### Computed maximum atomic spin moment, surface energy, mean nearest-neighbour distance and work function of films with (110) faces

For 8 films with (110) faces, the maximum atomic spin moment, surface energy, mean nearest-neighbour distance and work function were computed with Quantum ESPRESSO using PBEsol. The values are collected in the table below.

| crystal | crystal structure | film | max. spin moment of an atom (μB) | surface energy (J/m²) | mean nearest-neighbour distance (Å) | work function (eV) |
|---|---|---|---|---|---|---|
| Co2AgIr(110) | Pmmm | 6.4 Å | 1.921 | 1.9 | 2.5045 | 5.087 |
| Fe3Pd(110) | Fm-3m | 4.1 Å | 2.930 | 2.1 | 2.4236 | 4.748 |
| Fe2CoNi2(110) | I4mm | 6.9 Å | 2.924 | 2.7 | 2.4115 | 4.710 |
| CrRu2Si(110) | Heusler | 6.2 Å | 1.995 | 2.7 | 2.4849 | 4.755 |
| Co(110) | fcc | 8.6 Å | 1.894 | 2.9 | 2.3608 | 4.556 |
| CoNi2Pd2(110) | I4mm | 3.7 Å | 2.039 | 2.2 | 2.3858 | 5.051 |
| BaMnAu2(110) | P4/mmm | 9.7 Å | 4.054 | 0.5 | 2.8616 | 2.668 |
| AlFe(110) | CsCl type | 10.1 Å | 1.896 | 2.2 | 2.4468 | 4.667 |

Of the crystals listed, Co(110) has the highest surface energy, at 2.9 J/m², and BaMnAu2(110) the lowest, at 0.5 J/m². Where the surface energy is higher, the mean nearest-neighbour distance is usually smaller. A comparison of CrRu2Si(110) with Fe3Pd(110) runs the other way. With 2.7 J/m² against 2.1 J/m², the surface energy of CrRu2Si(110) is higher, while its mean nearest-neighbour distance, 2.4849 Å against 2.4236 Å, is larger.